For 6 films that contain tantalum, the work function, surface energy and mean nearest-neighbour distance shown below come from calculations with PBEsol, run in CP2K 2026.2.

```
crystal,crystal structure,film,work function (eV),surface energy (J/m²),mean nearest-neighbour distance (Å)
TaNi2(001),I4/mmm,15.6 Å,5.1,2.851,2.55
Ta2NbC3(001),Immm,9.5 Å,4.2,3.800,2.16
TaNbRu2(110),P4/mmm,10.7 Å,4.7,2.658,2.64
TaSi2(001),Fddd,10.8 Å,4.5,2.458,2.57
TaAlRu2(110),P4/mmm,8.7 Å,4.9,2.726,2.59
TaVRu2(110),P4/mmm,10.3 Å,4.8,2.927,2.56
```

Ta2NbC3(001) tops the list for surface energy with 3.800 J/m², while TaSi2(001) comes last with 2.458 J/m². By and large, the larger the mean nearest-neighbour distance, the lower the surface energy. The tendency has exceptions, among them TaNbRu2(110) and TaSi2(001). Although the mean nearest-neighbour distance of TaNbRu2(110) is larger, at 2.64 Å against 2.57 Å, its surface energy is higher: 2.658 J/m² against 2.458 J/m².